### Table of band gaps for crystals of space group P4mm

Using GPAW with rSCAN, we calculated the band gaps for 9 crystals of space group P4mm. The table shows what came out. The crystal structures had been relaxed with r2SCAN before these calculations. Unlike the other columns, the mean atomic mass is not calculated here but taken from the formula.

```
crystal     band gap (eV)  mean atomic mass (u)
ZrTiPb2O6            2.75                 64.95
ZrHfPb2O6            2.60                 78.01
PbZrO3               2.55                 69.28
SnPbO3               1.94                 74.78
ZrHfSn2O6            1.64                 60.31
YSc2InN4             0.80                 43.71
CaIn2Si2             0.00                 65.18
Al5Ni3CuRu           0.00                 47.56
Cu3Te2               0.00                 89.17
```

A similar mean atomic mass does not mean a similar band gap: ZrTiPb2O6 has 64.95 u and CaIn2Si2 has 65.18 u, but their band gaps are 2.75 eV and 0.00 eV. Knowing the mean atomic mass of a crystal here tells us little about its band gap.